**Point defects in crystals that contain arsenic: calculated distance to the site's neighbours and change in volume per atom**

Gathered in the table are 10 point defects in crystals that contain arsenic, together with their distance to the site's neighbours and change in volume per atom as calculated with UPET using PET-OMAD-S.

```
crystal	crystal structure	defect	mean distance to neighbours (Å)	change in volume (%)
GaAs	Pa-3	12.5% Te	2.7249	3.949
ZnSnAs2	I-42d	Au-doped, cell of 32 atoms	2.4912	0.615
Al6As	R-3m	8.33% Ge	2.6096	-1.710
GaIn5As4P2	Cm	Al-doped, cell of 24 atoms	2.4400	-1.862
B4AsN3	P3m1	8.33% C	1.6077	1.058
Mg2AsI	P3m1	25% Te, −0.75% biaxial strain in the (0001) plane	2.7720	-0.985
AlGa4AsP4	R3m	Pb-doped, cell of 30 atoms	2.6134	2.486
TaNb2MoAs8	Cm	4.17% Al	2.7955	-0.021
SrPd2As2	I4/mmm	Ge-doped, cell of 25 atoms	2.4895	-0.147
Ga2AsP	Cm	16.7% Sn	2.5615	4.728
```

The distances to the site's neighbours do not follow the changes in volume per atom in any recognisable way across these crystals.